Layer spacing, minimum direct gap and mean nearest-neighbour distance of sheets that contain antimony

The table lists layer spacing, minimum direct gap and mean nearest-neighbour distance for 8 sheets that contain antimony. All values were calculated with r2SCAN+rVV10 in the unnamed plane-wave code.

\begin{tabular}{lrrrr}
\hline
crystal & form & layer spacing (Å) & minimum direct gap (eV) & mean nearest-neighbour distance (Å) \\
\hline
SiSbTe3 & 4 layers & 7.1702 & 0.9 & 2.5940 \\
Bi3SbTe6 & 2 layers & 10.5087 & 0.8 & 3.0537 \\
Bi3SbTe5Se & 2 layers & 10.3904 & 0.8 & 2.9811 \\
BiSbTe3 & 2 layers & 10.4552 & 0.7 & 3.0558 \\
Bi4Sb2Te8S & 2 layers & 10.4087 & 0.7 & 3.0223 \\
Sb4Te4SeS & 2 layers & 10.2536 & 0.7 & 2.8005 \\
BiSbSe3 & 2 layers & 9.7385 & 0.7 & 2.8573 \\
BiSb5Te6Se3 & 2 layers & 10.2017 & 0.6 & 2.9804 \\
\hline
\end{tabular}

Sorting by mean nearest-neighbour distance roughly sorts by layer spacing too. The crystals with a larger mean nearest-neighbour distance mostly show a larger layer spacing. Not every pair fits. For BiSbTe3, the mean nearest-neighbour distance is 3.0558 Å, larger than the 3.0537 Å of Bi3SbTe6. Its layer spacing of 10.4552 Å is smaller than the 10.5087 Å of Bi3SbTe6. The largest mean nearest-neighbour distance belongs to BiSbTe3, at 3.0558 Å. The smallest belongs to SiSbTe3, at 2.5940 Å.